Here you find 10 point defects in crystals that contain hafnium, each with its maximum gap near the Fermi level and distance to the site's neighbours. These numbers come from LDA calculations run in VASP 6.6.1.

| crystal | crystal structure | defect | max. gap near the Fermi level (eV) | mean distance to neighbours (Å) |
|---|---|---|---|---|
| HfSiO4 | I4_1/amd | Zr-doped, cell of 36 atoms | 4.9 | 2.18 |
| Zr3HfO8 | Pmm2 | F-doped, cell of 24 atoms | 3.9 | 2.41 |
| CaHf2O5 | Cmcm | N-doped, cell of 32 atoms | 3.9 | 2.24 |
| Hf2SiSnO8 | I-4m2 | Ge-doped, cell of 48 atoms | 3.6 | 1.73 |
| Li2HfO3 | C2/m | 16.7% Nb | 3.3 | 2.03 |
| ThHf2O6 | P-31m | 16.7% N | 3.3 | 2.22 |
| ZrHfO4 | P-4m2 | 6.25% N | 3.0 | 2.42 |
| ZrHfSeS3 | – | 8.33% P, sheet | 0.5 | 2.52 |
| HfNiSn | half-Heusler | Al-doped, cell of 24 atoms | 0.4 | 2.54 |
| Hf2AgIrSn2 | R3m | V-doped, cell of 24 atoms | 0.3 | 2.66 |

The distance to the site's neighbours and the maximum gap near the Fermi level tend to move in opposite directions: where the distance to the site's neighbours is larger, the maximum gap near the Fermi level is usually smaller. This does not hold for F-doped Zr3HfO8 and Li2HfO3 with 16.7% Nb. The distance to the site's neighbours of F-doped Zr3HfO8 is larger (2.41 Å against 2.03 Å), but its maximum gap near the Fermi level of 3.9 eV is larger than the 3.3 eV of Li2HfO3 with 16.7% Nb.

The tendency also breaks down for Zr-doped HfSiO4 and Ge-doped Hf2SiSnO8. Although Zr-doped HfSiO4 has a larger distance to the site's neighbours than Ge-doped Hf2SiSnO8, 2.18 Å versus 1.73 Å, its maximum gap near the Fermi level of 4.9 eV is larger than the 3.6 eV of Ge-doped Hf2SiSnO8. Splitting the table helps here: the 7 crystals that contain oxygen have an average maximum gap near the Fermi level of 3.7 eV, the other crystals one of 0.4 eV.